Lattice parameter b and band gap of crystals of space group Pm that contain selenium

This table lists the lattice parameter b and band gap of 9 crystals of space group Pm that contain selenium. We calculate all values with LDA in CP2K.

| crystal | b (Å) | band gap (eV) |
|---|---|---|
| InFeH2Se4 | 4.734 | 0.000 |
| Hg2Pb2Te3Se | 4.427 | 0.150 |
| ZnHg3TeSe2S | 4.233 | 0.000 |
| Bi3SbTe3Se3 | 4.226 | 0.197 |
| Mg2CdSn5Se8 | 4.062 | 0.518 |
| Zn2CdHgSe2S2 | 4.010 | 0.294 |
| Sc3SbTe3Se3 | 3.972 | 0.626 |
| Al4Te2SeS | 3.839 | 0.881 |
| Mo2SeS3 | 3.168 | 0.663 |

The mean band gap is 0.148 eV among the 3 crystals that contain mercury and 0.481 eV among the others. The band gap and the lattice parameter b tend to move in opposite directions: a larger band gap usually comes with a smaller lattice parameter b. Hg2Pb2Te3Se breaks the pattern relative to ZnHg3TeSe2S. Its band gap is larger (0.150 eV against 0.000 eV), while its lattice parameter b is larger (4.427 Å against 4.233 Å).